For 12 films with (110) faces I calculated the minimum direct gap and ionisation energy with HSE06@PBE, using GPAW, and the following table sets out the results. I should add that the structures themselves were relaxed earlier with PBE, not with the method used for these values.

| crystal | crystal structure | film | minimum direct gap (eV) | ionisation energy (eV) |
|---|---|---|---|---|
| Cs2PbCl6(110) | Fm-3m | 11.5 Å | 2.55 | 8.3 |
| GeSnO4(110) | I4_1md | 4.7 Å | 3.57 | 9.5 |
| MgTe(110) | zinc blende | 6.9 Å | 3.13 | 6.2 |
| K3GaP2(110) | C2/c | 7.3 Å | 1.86 | 4.0 |
| HfSiO4(110) | I4_1/amd | 4.7 Å | 5.68 | 9.1 |
| SiO2(110) | C222_1 | 4.4 Å | 7.23 | 9.7 |
| GaP(110) | zinc blende | 5.8 Å | 1.60 | 5.9 |
| NaLiSe(110) | – | 10 Å, Li at the surface | 3.21 | 5.9 |
| ZnTe(110) | zinc blende | 19.7 Å | 2.19 | 5.6 |
| SiC(110) | zinc blende | 7.8 Å, H-capped | 3.15 | 5.7 |
| AlAs(110) | zinc blende | 6.1 Å | 1.25 | 5.8 |
| Na2S(110) | antifluorite | 7.0 Å | 3.07 | 5.2 |

On the whole, crystals with a larger minimum direct gap also have a higher ionisation energy, though the rule is not strict. I would point to Na2S(110) and GaP(110) as a case that goes against this. Although Na2S(110) has the larger minimum direct gap (3.07 eV, compared with 1.60 eV), its ionisation energy (5.2 eV) is lower than that of GaP(110) (5.9 eV). Likewise, SiC(110) has a larger minimum direct gap than Cs2PbCl6(110), at 3.15 eV compared with 2.55 eV, while its ionisation energy, 5.7 eV, is lower than that of Cs2PbCl6(110), which is 8.3 eV. I find the highest ionisation energy for SiO2(110), at 9.7 eV, and the lowest for K3GaP2(110), at 4.0 eV.